The lattice parameter a and Poisson's ratio of 13 crystals of space group Pm-3m that contain chlorine are tabulated below. I obtained them from calculations with PBE, carried out in VASP 6.6.1.

```
crystal	a (Å)	Poisson's ratio
Li4I3Cl	5.86	0.24
Na4BrCl3	5.78	0.25
Na4ClF3	5.05	0.24
Na4Cl3F	5.52	0.25
KNa3Cl4	5.91	0.26
Ba3CaCl8	7.22	0.36
Ag4Br3Cl	5.79	0.40
Cs3KCl4	6.95	0.28
Na4Br3Cl	5.95	0.26
Cu4Br3Cl	5.35	0.42
Na4I3Cl	6.37	0.27
Ag4BrCl3	5.67	0.42
CsK3Cl4	6.62	0.27
```

Taking only the 6 crystals that contain sodium, I get a mean Poisson's ratio of 0.26, compared with 0.34 for all other entries. Within this table, the lattice parameter a does not follow the Poisson's ratio in either direction.